## Table of band gaps for crystals that contain copper

Calculations with HSEsol in the unnamed plane-wave code gave band gaps for 6 crystals that contain copper. The table collects the results. The structures used here come from an earlier relaxation with r2SCAN. Unlike the other columns, the mean atomic mass follows directly from the formula.

\begin{tabular}{lrr}
\hline
crystal & band gap (eV) & mean atomic mass (u) \\
\hline
Ca2CuCl2O2 (I4/mmm) & 0.0 & 35 \\
Cu2O (Pn-3m) & 2.0 & 48 \\
Cu2O (Fd-3m) & 2.6 & 48 \\
Cu2O (P4\_32\_12) & 1.1 & 48 \\
Cu2O (Cmcm) & 1.9 & 48 \\
TiCu2 (Cmcm) & 0.0 & 58 \\
\hline
\end{tabular}

In this table the mean atomic mass and the band gap show no clear relation.